### Crystals of four elements: density of states near the Fermi level, density and degree of spin polarisation near the Fermi level

Below you will find 6 crystals of four elements with their density of states near the Fermi level, density and degree of spin polarisation near the Fermi level, all of them computed with PBEsol in VASP 6.6.1.

```
crystal,structure,DOS within 0.2 eV of the Fermi level (states/eV per atom),density (g/cm³),degree of spin polarisation (%)
Li2V2Te3O3,R3,0.32,5.17,56.45
BaMnTeS,Pmm2,0.34,5.21,32.96
Sr2CoNiO6,P4/mmm,0.83,5.97,76.73
Cd4Fe4CO,Pmmm,0.88,7.58,66.93
V2SnPbH2,Pmm2,0.91,9.21,30.47
TaNbCrC3,Imm2,0.43,9.71,22.88
```

As a rule, a higher density of states near the Fermi level goes with a higher density in this table, with some exceptions. Cd4Fe4CO and TaNbCrC3 go against this. The density of states near the Fermi level of Cd4Fe4CO is higher (0.88 states/eV per atom against 0.43 states/eV per atom), but its density is lower than that of TaNbCrC3 (7.58 g/cm³ against 9.71 g/cm³). The lowest density belongs to Li2V2Te3O3, at 5.17 g/cm³. The highest belongs to TaNbCrC3, at 9.71 g/cm³. On average, the density is 6.24 g/cm³ for the 3 crystals that contain oxygen and 8.04 g/cm³ for the remaining ones.